## Crystals that contain tellurium, calculated density, mean nearest-neighbour distance and formation energy

The table lists the density, mean nearest-neighbour distance and formation energy of 10 crystals that contain tellurium, calculated with optPBE-vdW in VASP 6.6.1. No calculation lies behind the mean atomic mass. The formula fixes it.

```
crystal      structure  density (g/cm³)  mean nearest-neighbour distance (Å)  formation energy (eV/atom)  mean atomic mass (u)
Y3AgAs2Te2       P-4m2             5.02                               2.8304                      -0.936                  97.5
In2TeS2         I4_1md             4.28                               2.5665                      -0.543                  84.3
ZnInAsTe           R3m             5.28                               2.5861                      -0.336                  95.7
GaInTeS2            Cc             4.21                               2.4341                      -0.598                  75.3
In2Cu2TeS3          C2             4.95                               2.4296                      -0.485                  72.6
AgBi3As2Te2      P-4m2             6.22                               2.8869                       0.102                 142.5
SrCa2Te3          C2/c             4.41                               3.2145                      -1.763                  91.8
NaAlTe2          I-42d             3.67                               2.7677                      -0.733                  76.3
ZnAgAuGeTe4         P2             6.25                               2.7144                      -0.132                 119.2
InCuTeS             Cc             5.28                               2.4661                      -0.405                  84.5
```

Where the mean atomic mass is higher, the mean nearest-neighbour distance is mostly larger too. Compare ZnAgAuGeTe4 with SrCa2Te3: mean atomic mass 119.2 u against 91.8 u, mean nearest-neighbour distance 2.7144 Å against 3.2145 Å. The mean atomic mass of ZnAgAuGeTe4 is higher, yet its mean nearest-neighbour distance is smaller. ZnInAsTe has a higher mean atomic mass than NaAlTe2 (95.7 u against 76.3 u), yet a smaller mean nearest-neighbour distance (2.5861 Å against 2.7677 Å). This pair is a further exception. The largest mean nearest-neighbour distance in the table belongs to SrCa2Te3 (3.2145 Å), the smallest to In2Cu2TeS3 (2.4296 Å).

Some of these crystals exist only on paper. Calculations of this kind cannot tell which ones can be made.